### Computed band gaps of crystals of space group Pm that contain phosphorus

The data cover 7 crystals of space group Pm that contain phosphorus. Their band gaps were computed in VASP at the r2SCAN+rVV10 level. The structures used here come from an earlier relaxation with r2SCAN. The column with the mean atomic mass comes from the formula alone.

```
crystal      mean atomic mass (u)  band gap (eV)
Al3GaAs3P                   50.80            1.7
Zr2As3PS12                  45.72            1.4
Al3GaSb2AsP                 62.51            1.0
Al3GaSbAs2P                 56.66            0.8
Al3GaSb3P                   68.37            0.7
In2AsP                      83.88            0.5
TaNbP2                      83.95            0.0
```

A higher mean atomic mass tends to go with a smaller band gap. The rule does not hold for every pair. Against the trend, the band gap of Al3GaAs3P is larger than that of Zr2As3PS12, at 1.7 eV against 1.4 eV. This holds although the mean atomic mass of Al3GaAs3P is higher, at 50.80 u against 45.72 u. Al3GaAs3P has the largest band gap, with 1.7 eV. TaNbP2 has the smallest, with 0.0 eV.